Here are 7 films with (001) faces. We calculated their ionisation energy, electron affinity and minimum direct gap with PBEsol, using VASP. Before these runs, the structures had already been relaxed, using r2SCAN.

| crystal | crystal structure | film | ionisation energy (eV) | electron affinity (eV) | minimum direct gap (eV) |
|---|---|---|---|---|---|
| RbF(001) | rock salt | 11.5 Å | 5.733 | 0.74 | 5.02 |
| NaBF4(001) | Cmcm | 10.4 Å | 9.230 | 1.36 | 8.16 |
| BiS2(001) | C2/m | 22.0 Å | 5.020 | 3.91 | 1.35 |
| Ag4WO4(001) | I4/mmm | 9.7 Å | 5.324 | 3.92 | 1.40 |
| SiGeO4(001) | P2/c | 9.3 Å | 7.376 | 3.97 | 3.41 |
| HfSe2(001) | P2_1/c | 9.9 Å | 5.333 | 4.37 | 1.03 |
| InAs(001) | Pa-3 | 11.3 Å | 4.793 | 4.44 | 0.35 |

Put the ionisation energy next to the minimum direct gap. Mostly, when one goes up, so does the other. Here's an exception. The ionisation energy of SiGeO4(001), 7.376 eV, is higher than the 5.733 eV of RbF(001). Even so, the minimum direct gap of SiGeO4(001) is smaller: 3.41 eV, where RbF(001) has 5.02 eV. For the minimum direct gap, the two ends are NaBF4(001) at 8.16 eV and InAs(001) at 0.35 eV.